**Calculated density of states near the Fermi level, density and mean nearest-neighbour distance of crystals that contain aluminium**

The density of states near the Fermi level, density and mean nearest-neighbour distance given below for 12 crystals that contain aluminium were obtained from PBEsol calculations performed with VASP.

```
crystal      structure  DOS within 0.2 eV of the Fermi level (states/eV per atom)  density (g/cm³)  mean nearest-neighbour distance (Å)
Al3PN2            P3m1                                                        0.1              2.9                                1.990
AlNiCu            I4mm                                                        0.4              7.0                                2.454
Al3AsP2          P-3m1                                                        0.3              3.6                                2.526
AlCu7            P-6m2                                                        0.3              8.4                                2.538
Al2CuRh           P2/m                                                        0.3              6.8                                2.571
Nb2Al3CuRu4       Amm2                                                        0.5              8.6                                2.582
AlAu              Pnma                                                        0.2             10.9                                2.590
Al3Cu            P-6m2                                                        0.3              4.1                                2.636
NbAl2Ni         I4/mmm                                                        0.8              6.0                                2.646
TiAl5AgMo       P4/mmm                                                        0.5              5.2                                2.734
AlMo              R-3m                                                        0.6              6.7                                2.763
Sr3Al2Sn2         Immm                                                        0.3              4.3                                2.973
```

No clear relation between the density and the density of states near the Fermi level is apparent in this table. The values of density span the interval between 2.9 g/cm³, for Al3PN2, and 10.9 g/cm³, for AlAu.